### Results for crystals that contain oxygen: band gaps

This table collects calculated band gaps for 11 crystals that contain oxygen. The calculations used r2SCAN and were carried out in Quantum ESPRESSO. The calculations use geometries relaxed earlier with PBEsol. No calculation is needed for the mean atomic mass, which is fixed by the formula.

```
crystal    structure  mean atomic mass (u)  band gap (eV)
YNbO4           P2/c                  41.0          3.883
Li2SO         P6_3mc                  15.5          0.345
ZrHf2SiO8       Pmm2                  50.4          2.285
BaHfSO2       P4/mmm                  76.0          2.351
TiO2            Pnma                  26.6          3.655
La2CuO4       I4/mmm                  57.9          0.000
ZrO2        P4_2/mnm                  41.1          4.208
TaVO5           P2/m                  44.6          0.545
La5YO9          P3m1                  61.8          4.294
CuAgO           Cmme                  62.5          0.463
Ba2TaVO6      P4/mmm                  60.3          0.000
```

Knowing the mean atomic mass of a crystal here says little about its band gap. For La5YO9 and CuAgO, the mean atomic mass hardly differs (61.8 u against 62.5 u), whereas the band gap differs markedly (4.294 eV against 0.463 eV).